The minimum direct gaps given below for 11 crystals that contain nitrogen were obtained from HSE06 calculations performed with VASP. The mean atomic mass is fixed by the chemical formula and is therefore not a result of the calculations.

| crystal | structure | minimum direct gap (eV) | mean atomic mass (u) |
|---|---|---|---|
| TaCd2N3 | C2/m | 2.2 | 74.6 |
| InN | wurtzite | 0.7 | 64.4 |
| BePbN2 | I-42d | 1.2 | 61.1 |
| SrCa2SbN | P4/mmm | 0.9 | 60.7 |
| NbAgN2 | R-3m | 1.9 | 57.2 |
| CdCN2 | R-3m | 3.7 | 38.1 |
| Mg2SbN3 | Cmc2_1 | 2.8 | 35.4 |
| Ca2PN3 | Cmce | 3.9 | 25.5 |
| SrN6 | Fddd | 5.0 | 24.5 |
| MgSiN2 | R-3m | 1.3 | 20.1 |
| MgBe2N2 | P-3m1 | 6.6 | 14.1 |

The mean atomic mass and the minimum direct gap are inversely correlated in this set: a higher mean atomic mass is mostly accompanied by a smaller minimum direct gap. CdCN2 and MgSiN2 provide a counterexample. The mean atomic mass of CdCN2 is higher (38.1 u against 20.1 u), but the minimum direct gap of CdCN2 is larger (3.7 eV against 1.3 eV). The values of minimum direct gap span the interval between 0.7 eV, for InN, and 6.6 eV, for MgBe2N2.